Volume per atom and band gap for a set of crystals of four elements

The table below gives volume per atom and band gap for 9 crystals of four elements, calculated with revPBE using VASP. Unlike the other columns, the mean atomic mass does not come from the calculations but from the formula of each crystal.

```
crystal     structure  volume per atom (Å³)  mean atomic mass (u)  band gap (eV)
VSnPbC           Pmm2                  24.1                    97            0.0
Zr2Si3GeN8       R-3m                  10.6                    32            2.2
Ba2YNbO6        Fm-3m                  15.9                    55            2.8
Sr2OsGeO6       Fm-3m                  12.4                    53            0.0
VGeSnC           Pmm2                  19.5                    64            0.0
CaLaTa2O6       Fm-3m                  13.5                    64            0.0
TiAlWC          P-6m2                  13.7                    68            0.0
HfAlWC          P-6m2                  14.9                   100            0.0
CaLaTi2O6       Fm-3m                  12.3                    37            0.0
```

VSnPbC has the largest volume per atom in the table, at 24.1 Å³. The smallest volume per atom belongs to Zr2Si3GeN8, at 10.6 Å³. Across the table, a higher mean atomic mass tends to go with a larger volume per atom. TiAlWC and Ba2YNbO6 go against this tendency. TiAlWC has the higher mean atomic mass of the two (68 u against 55 u), yet its volume per atom (13.7 Å³) is smaller than that of Ba2YNbO6 (15.9 Å³). The same happens for HfAlWC and VGeSnC. Although HfAlWC has a higher mean atomic mass (100 u, against 64 u for VGeSnC), its volume per atom is smaller, at 14.9 Å³ compared with 19.5 Å³. Some of the crystals listed exist only on paper. Calculations like these do not show which of them can be made.